Computed change in volume per atom and distance to the site's neighbours in point defects in crystals that contain indium

I ran r2SCAN+rVV10 calculations in VASP 6.6.1 for 16 point defects in crystals that contain indium, and the table gives the resulting change in volume per atom and distance to the site's neighbours.

| crystal | crystal structure | defect | change in volume (%) | mean distance to neighbours (Å) |
|---|---|---|---|---|
| GaIn3N4 | P3m1 | C-doped, cell of 32 atoms | 0.6 | 2.093 |
| InN | wurtzite | 25% C | 2.0 | 2.210 |
| YSc2InN4 | R3m | 12.5% Mg, −2.4% biaxial strain in the (0001) plane | -0.1 | 2.267 |
| InAgSe2 | I-42d | 25% Ge | -1.0 | 2.532 |
| In4SbAs3 | Amm2 | 16.7% Si | -0.7 | 2.578 |
| AlGa4In2Sb7 | R3m | 14.3% Se | -1.3 | 2.632 |
| InAs | I-4m2 | 25% S, −1% biaxial strain in the (001) plane | 1.2 | 2.647 |
| GaInSe2 | P6_3mc | Hg-doped, −1.5% biaxial strain in the (0001) plane, cell of 32 atoms | -1.5 | 2.680 |
| InSe | P6_3/mmc | 6.25% Co | -4.0 | 2.736 |
| AlGa4InSb6 | P3m1 | Hg-doped, cell of 36 atoms | 0.7 | 2.764 |
| Ga2In3Sb5 | R3m | 16.7% Cd | -0.5 | 2.801 |
| Mg5In2 | C2/m | 25% Ga | -2.9 | 2.937 |
| InBr | Cmcm | Te-doped, cell of 24 atoms | -2.6 | 3.080 |
| Li5In4 | P-3m1 | Cd-doped, cell of 36 atoms | -0.3 | 3.093 |
| In2GeTe4 | R3m | 25% Br | 3.1 | 3.241 |
| TaInSe2 | P-6m2 | 25% Ga | -0.8 | 3.282 |

There was no clear trend between the change in volume per atom and the distance to the site's neighbours in this set. The 3 crystals that contain nitrogen had a mean distance to the site's neighbours of 2.190 Å, against 2.846 Å for the rest. In terms of distance to the site's neighbours, TaInSe2 with 25% Ga was at the top with 3.282 Å and C-doped GaIn3N4 at the bottom with 2.093 Å.